Listed here are 8 crystals that contain nickel with their mean nearest-neighbour distance, density and maximum atomic spin moment, all calculated at the PBEsol level using GPAW 26.7.0.

| crystal | mean nearest-neighbour distance (Å) | density (g/cm³) | max. spin moment of an atom (μB) |
|---|---|---|---|
| Mn2NiO3 (P-3m1) | 2.13 | 6.063 | 4.034 |
| MnNi6Sn (Fm-3m) | 2.55 | 9.362 | 3.138 |
| Co2NiPt (P4/mmm) | 2.53 | 13.101 | 1.806 |
| CoNi2Cu (F-43m) | 2.41 | 9.263 | 1.666 |
| Co2NiCu (I4/mmm) | 2.43 | 9.304 | 1.662 |
| NiPd (WC type) | 2.59 | 10.714 | 0.850 |
| SrNi5 (P6/mmm) | 2.49 | 7.600 | 0.504 |
| NbNi4Sn (F-43m) | 2.51 | 9.643 | 0.194 |

Crystals with a higher density tend to have a larger mean nearest-neighbour distance as well. Not every pair fits. Co2NiPt has a density of 13.101 g/cm³ and MnNi6Sn one of 9.362 g/cm³, yet the mean nearest-neighbour distance of Co2NiPt (2.53 Å) is smaller than that of MnNi6Sn (2.55 Å). At the top end, NiPd reaches a mean nearest-neighbour distance of 2.59 Å, and at the bottom end Mn2NiO3 has 2.13 Å.